Work function and density of states near the Fermi level of films with (11-20) faces

Below you'll find work function and density of states near the Fermi level of 10 films with (11-20) faces, as calculated with PBEsol in VASP.

| crystal | crystal structure | film | work function (eV) | DOS within 0.2 eV of the Fermi level (states/eV per atom) |
|---|---|---|---|---|
| CaLiAl4Si4(11-20) | – | 8 Å, Li at the surface | 4.8 | 0.420 |
| HfNbCN(11-20) | R3m | 7.9 Å | 3.5 | 0.419 |
| Li4AlCu2Ag(11-20) | R-3m | 8.5 Å | 3.1 | 0.388 |
| Al3Ir(11-20) | R-3m | 8.6 Å | 4.3 | 0.466 |
| VN(11-20) | wurtzite | 8.9 Å | 4.0 | 0.801 |
| BaHfO2(11-20) | R3m | 3.7 Å | 2.3 | 0.525 |
| SiGeC(11-20) | P3m1 | 6.6 Å | 4.5 | 0.209 |
| TaC(11-20) | – | 11 Å, C at the surface | 4.1 | 0.610 |
| PtRu(11-20) | WC type | 8.2 Å | 5.1 | 1.420 |
| Y(11-20) | hcp | 10.8 Å | 3.0 | 1.939 |

There's no obvious connection between density of states near the Fermi level and work function in these numbers. Similar density of states near the Fermi level doesn't guarantee similar work function. For CaLiAl4Si4(11-20) and HfNbCN(11-20), the density of states near the Fermi level is 0.420 states/eV per atom and 0.419 states/eV per atom, while the work function is 4.8 eV and 3.5 eV. For BaHfO2(11-20) the work function is 2.3 eV, the smallest in the set, whereas PtRu(11-20) reaches 5.1 eV, the largest.